Crystals that contain yttrium: density and volume per atom

This table holds calculated values of the density and volume per atom for 9 crystals that contain yttrium. The calculations were done in VASP 6.6.1 at the PBE level. Unlike the other columns, the mean atomic mass needs no calculation of the crystal. The formula fixes it.

```json
[
  {"crystal": "CaYI4 (P4/mmm)", "density (g/cm³)": 4.67, "mean atomic mass (u)": 106, "volume per atom (Å³)": 37.7},
  {"crystal": "SrY3 (Cu3Au type)", "density (g/cm³)": 4.10, "mean atomic mass (u)": 89, "volume per atom (Å³)": 35.9},
  {"crystal": "LiY3 (P6/mmm)", "density (g/cm³)": 3.75, "mean atomic mass (u)": 68, "volume per atom (Å³)": 30.3},
  {"crystal": "YPb (WC type)", "density (g/cm³)": 8.29, "mean atomic mass (u)": 148, "volume per atom (Å³)": 29.7},
  {"crystal": "Y3Nb (Cu3Au type)", "density (g/cm³)": 5.47, "mean atomic mass (u)": 90, "volume per atom (Å³)": 27.3},
  {"crystal": "Y4F3 (P-42m)", "density (g/cm³)": 4.40, "mean atomic mass (u)": 59, "volume per atom (Å³)": 22.2},
  {"crystal": "NaYC (P4/nmm)", "density (g/cm³)": 3.18, "mean atomic mass (u)": 41, "volume per atom (Å³)": 21.6},
  {"crystal": "Y2AsN (R-3m)", "density (g/cm³)": 5.76, "mean atomic mass (u)": 67, "volume per atom (Å³)": 19.2},
  {"crystal": "YMgC2N2 (C2/m)", "density (g/cm³)": 3.54, "mean atomic mass (u)": 28, "volume per atom (Å³)": 12.9}
]
```

Crystals with a higher mean atomic mass mostly have a larger volume per atom as well, although this is a tendency rather than a strict rule. An exception appears with YPb and SrY3. The volume per atom of YPb is smaller (29.7 Å³, against 35.9 Å³ for SrY3), even though YPb has the higher mean atomic mass (148 u, against 89 u). Among these crystals, CaYI4 has the largest volume per atom, at 37.7 Å³, and YMgC2N2 the smallest volume per atom, at 12.9 Å³.